## Crystals that contain sodium, minimum direct gaps

The numbers in this table are calculated, not measured: minimum direct gaps for 9 crystals that contain sodium, from HSE06@PBE runs in GPAW. Structures come from an earlier relaxation with LDA. The mean atomic mass doesn't depend on the calculations at all. It follows from the formula.

| crystal | mean atomic mass (u) | minimum direct gap (eV) |
|---|---|---|
| Na2ICl (R-3m) | 52 | 4.223 |
| NaAg3S2 (Fd-3m) | 68 | 2.106 |
| NaLi3S2 (Fd-3m) | 18 | 4.404 |
| NaLaZr2O6 (Amm2) | 44 | 5.654 |
| NaF (rock salt) | 21 | 8.941 |
| NaGe3P3 (Pmc2_1) | 48 | 2.001 |
| NaSnP (P6_3mc) | 58 | 2.062 |
| Na2BrCl (R-3m) | 40 | 5.689 |
| Na3ICl2 (P-6m2) | 44 | 3.513 |

- The minimum direct gap runs from 2.001 eV for NaGe3P3 up to 8.941 eV for NaF.
- Mean atomic mass and minimum direct gap tend to move in opposite directions here: where the mean atomic mass is higher, the minimum direct gap is mostly smaller.
- NaAg3S2 and NaGe3P3 don't fit this. The mean atomic mass of NaAg3S2 is higher (68 u vs. 48 u), but its minimum direct gap of 2.106 eV is larger than the 2.001 eV of NaGe3P3.